# Volume per atom and density for a set of crystals that contain bismuth

For 13 crystals that contain bismuth, the volume per atom and density were calculated with PET-MAD-S 1.6 in UPET 0.3.1 and collected in the table below. The mean atomic mass was worked out from the formula and was not part of the computed results.

```
crystal            volume per atom (Å³)  density (g/cm³)  mean atomic mass (u)
InAu3Bi4 (P-3m1)                 27.123           11.798                 192.7
PdBi (CsCl type)                 21.250           12.323                 157.7
SrZrBi2 (R-3m)                   32.207            7.693                 149.2
AlInBi2 (R3m)                    35.198            6.602                 139.9
Cd2Sn2BiSb3 (C2)                 35.647            6.035                 129.6
Al2GaBi3 (P3m1)                  32.305            6.431                 125.1
BiSbSe4 (P-6m2)                  26.751            6.690                 107.8
GeBiSbSe4 (I-4m2)                27.197            6.274                 102.8
CuBiS2 (Pnma)                    22.054            6.337                  84.2
Al8Bi4AsP3 (R3m)                 26.301            4.812                  76.2
Mg3BiAs (Pmm2)                   27.115            4.370                  71.4
Cd2BiAsS6 (P-31c)                25.155            4.628                  70.1
Cr2AgBiO8 (I-4)                  12.484            6.084                  45.7
```

Where the density was higher, the mean atomic mass was mostly higher too. CuBiS2 and Cd2Sn2BiSb3 did not fit this. The density of CuBiS2 was higher (6.337 g/cm³ against 6.035 g/cm³), but its mean atomic mass, 84.2 u, was lower than the 129.6 u of Cd2Sn2BiSb3.

Since density is the mean atomic mass divided by the volume per atom, Cd2Sn2BiSb3 can be less dense than CuBiS2 despite its heavier atoms. Its atoms take up more room: 35.647 Å³ against 22.054 Å³. Cr2AgBiO8 compared with Al8Bi4AsP3 is an exception too. Although the density of Cr2AgBiO8 is higher (6.084 g/cm³ against 4.812 g/cm³), its mean atomic mass is lower: 45.7 u against 76.2 u. Compared with Cr2AgBiO8, Al8Bi4AsP3 has heavier atoms yet a lower density. Each atom of Al8Bi4AsP3 occupies 26.301 Å³ on average, against 12.484 Å³ in Cr2AgBiO8, and this difference accounts for the result. The 3 crystals that contain arsenic had a mean density of 4.603 g/cm³, the others one of 7.627 g/cm³.